For 8 crystals that contain tin, the band gaps given below were obtained from PBEsol calculations carried out in GPAW. The mean atomic mass is not a result of the calculations but follows directly from the chemical formula. Calculations of this kind do not show whether all of these crystals can be made, and some of them exist only on paper.

| crystal | structure | mean atomic mass (u) | band gap (eV) |
|---|---|---|---|
| Ca2HfSnO6 | P4/mmm | 47.3 | 2.87 |
| HfSiSn2O8 | Pmmm | 47.7 | 1.62 |
| TiSnO3 | cubic perovskite | 42.9 | 1.00 |
| Si7Ge8Sn | Pm | 56.0 | 0.19 |
| HfRu2Sn | Heusler | 124.8 | 0.00 |
| CaLiSn | P-6m2 | 55.2 | 0.00 |
| Ti2Fe4SnC | R-3m | 56.2 | 0.00 |
| NbSn2Te6 | C2/m | 121.8 | 0.00 |

Although the mean atomic mass of Ca2HfSnO6, 47.3 u, is almost equal to that of HfSiSn2O8, 47.7 u, their band gaps differ clearly, at 2.87 eV and 1.62 eV. Mean atomic mass and band gap are negatively correlated in this set: crystals whose mean atomic mass is higher mostly have a smaller band gap. This does not apply to every pair. Ca2HfSnO6 has a higher mean atomic mass than TiSnO3 (47.3 u and 42.9 u) and nevertheless a larger band gap (2.87 eV and 1.00 eV). For the crystals that contain oxygen, 3 in number, the band gap averages 1.83 eV. The others average 0.04 eV.